## Density of states near the Fermi level and maximum atomic spin moment for a set of crystals that contain oxygen

The table lists the density of states near the Fermi level and maximum atomic spin moment of 14 crystals that contain oxygen, calculated with PBE+U in GPAW 26.7.0. Structural relaxation was done beforehand with PBE, a different method from that of the calculations themselves. The mean atomic mass requires no calculation beyond the formula, so it is not a computed result.

```
crystal           structure  mean atomic mass (u)  DOS within 0.2 eV of the Fermi level (states/eV per atom)  max. spin moment of an atom (μB)
ZnCuSn2O6                R3                 46.23                                                       0.43                             0.588
Ni2TeO               P2_1/m                 65.25                                                       0.27                             1.635
LiCoO2               P4/mmm                 24.47                                                       0.24                             2.937
Ba2HfVO6             P4/mmm                 60.01                                                       0.19                             1.173
TaRuO4                 Cmmm                 57.67                                                       0.55                             0.732
ScRu2BiO6                R3                 55.21                                                       0.59                             0.684
LiCuPt2O6               R32                 55.66                                                       0.80                             0.000
CaVO3      cubic perovskite                 27.80                                                       0.27                             1.111
MnO                wurtzite                 35.47                                                       0.02                             4.510
La2TiMnO6            P4/mmm                 47.66                                                       0.30                             4.071
TiMnPb2O6            P4/mmm                 61.32                                                       0.22                             3.348
Ca2TiCrO6            P4/mmm                 27.60                                                       0.17                             2.160
VWO4                  I-4m2                 49.80                                                       0.36                             2.112
LaCoSO2                Pmm2                 52.38                                                       0.24                             2.034
```

On the whole, the crystals whose density of states near the Fermi level is higher are those whose maximum atomic spin moment is smaller. One counterexample is La2TiMnO6, whose density of states near the Fermi level of 0.30 states/eV per atom is higher than that of Ba2HfVO6 (0.19 states/eV per atom), although its maximum atomic spin moment, 4.071 μB, is larger than the 1.173 μB of Ba2HfVO6. Of the crystals listed, 3 contain manganese. Their mean density of states near the Fermi level is 0.18 states/eV per atom, while that of the others is 0.37 states/eV per atom. Among these crystals, the density of states near the Fermi level is highest for LiCuPt2O6 and lowest for MnO, at 0.80 states/eV per atom and 0.02 states/eV per atom respectively.